### Band gap and electron affinity for a set of sheets that contain oxygen

Using r2SCAN+rVV10 in VASP, I worked out the band gap and electron affinity for 15 sheets that contain oxygen, and these calculated values make up the table below. Before these calculations, the structures were relaxed using a different method, r2SCAN+D3(BJ).

```
crystal	form	band gap (eV)	electron affinity (eV)
VClO	2 layers	0.2	5.579
LuBiS2O	2 layers	0.8	4.173
Bi2S2O	2 layers	0.9	4.231
Tl2O	3 layers	1.0	3.948
SnO	2 layers	1.2	3.531
AgBiCl2O	single layer	1.3	3.633
ZnCdH4O4	2 layers	2.7	1.593
CdMoTeO6	2 layers	3.4	4.891
ZrMo2O8	single layer	3.7	5.486
LaIO	2 layers	3.8	2.991
SbAsO4	2 layers	3.9	2.802
As2O3	3 layers	4.0	2.200
Ge3Sb2O9	single layer	4.7	1.967
SbPO4	single layer	5.0	1.986
AlHO2	2 layers	5.2	0.810
```

The band gap is largest for AlHO2, at 5.2 eV, and smallest for VClO, at 0.2 eV. On the whole, crystals with a larger band gap have a smaller electron affinity, although the pattern is not perfect. ZrMo2O8 goes against this. Its band gap is larger than that of Tl2O (3.7 eV against 1.0 eV), yet its electron affinity is larger (5.486 eV against 3.948 eV). If the table is split into the 3 crystals that contain bismuth and the remainder, the mean band gap is 1.0 eV for the first group and 3.2 eV for the second.